For 13 crystals that contain vanadium we tabulate the formation energies. These are computed results, obtained with PBE using Quantum ESPRESSO 7.5. We include the mean atomic mass for comparison, but it is derived from the formula rather than from the calculations.

| crystal | structure | mean atomic mass (u) | formation energy (eV/atom) |
|---|---|---|---|
| TiVO4 | P2_1/c | 27.13 | −2.666 |
| TaNb2VO8 | P2/m | 45.47 | −2.547 |
| Na2V3MnO8 | R3 | 27.27 | −2.077 |
| BiVO4 | Cmmm | 53.99 | −1.625 |
| Hf2TiVN4 | P2/m | 63.98 | −1.527 |
| ZrTi2V2N5 | Immm | 35.89 | −1.394 |
| Ba2ScVN4 | P4mm | 53.32 | −1.077 |
| Ta4V3C7 | R-3m | 68.62 | −0.561 |
| VWCO | P3m1 | 65.70 | −0.507 |
| V4ZnC3 | P6_3/mmc | 38.15 | −0.493 |
| TiVGe4 | F222 | 64.89 | −0.281 |
| ScVGe4 | F222 | 64.40 | −0.279 |
| HfNbV4 | R-3m | 79.19 | −0.009 |

There is a tendency, rather than a strict rule, for a higher mean atomic mass to accompany a higher formation energy. Compare Hf2TiVN4 with V4ZnC3. The mean atomic mass is 63.98 u for Hf2TiVN4 and 38.15 u for V4ZnC3, so Hf2TiVN4 has the higher mean atomic mass, but its formation energy is lower: −1.527 eV/atom against −0.493 eV/atom. Of the crystals listed, HfNbV4 has the highest formation energy (−0.009 eV/atom) and TiVO4 the lowest (−2.666 eV/atom). Averaged over the 5 crystals that contain oxygen, the formation energy is −1.884 eV/atom. For the remaining crystals it is −0.703 eV/atom. The crystals Hf2TiVN4 and TiVGe4 have nearly the same mean atomic mass (63.98 u and 64.89 u) but clearly different formation energies (−1.527 eV/atom and −0.281 eV/atom).